# Calculated volume per atom and maximum zone-centre phonon frequency without LO shift for crystals that contain selenium

The table below lists the volume per atom and maximum zone-centre phonon frequency without LO shift of 13 crystals that contain selenium, all calculated with PBE+D3(BJ) in VASP 6.6.1.

| crystal | structure | volume per atom (Å³) | max. phonon at Γ, no LO shift (cm⁻¹) |
|---|---|---|---|
| Zr2Hf3Se10 | P-3m1 | 24.3 | 264 |
| NbSeO | P6_3mc | 16.6 | 462 |
| HfTaSe4 | P2/m | 22.4 | 245 |
| In8TeSe4S3 | P3m1 | 29.0 | 264 |
| WSeS | R3m | 18.5 | 417 |
| Al2SeS | P2_1/m | 23.1 | 474 |
| HfSnSe2S2 | P2/m | 23.8 | 303 |
| BiSbSe3 | R3m | 27.2 | 194 |
| Ga4In4Se5S3 | P3m1 | 25.7 | 308 |
| In2SeS | R3m | 27.7 | 264 |
| TaMoSe4 | P-6m2 | 20.3 | 335 |
| VSbSe4 | P-6m2 | 22.3 | 308 |
| ReSeS | P-6m2 | 17.9 | 343 |

The volume per atom and the maximum zone-centre phonon frequency without LO shift broadly move in opposite directions here, with a larger volume per atom typically paired with a lower maximum zone-centre phonon frequency without LO shift. One exception to this is Ga4In4Se5S3, which has a larger volume per atom than HfTaSe4 (25.7 Å³ against 22.4 Å³), yet its maximum zone-centre phonon frequency without LO shift of 308 cm⁻¹ is higher than the 245 cm⁻¹ of HfTaSe4. The volume per atom ranges from 16.6 Å³ for NbSeO up to 29.0 Å³ for In8TeSe4S3.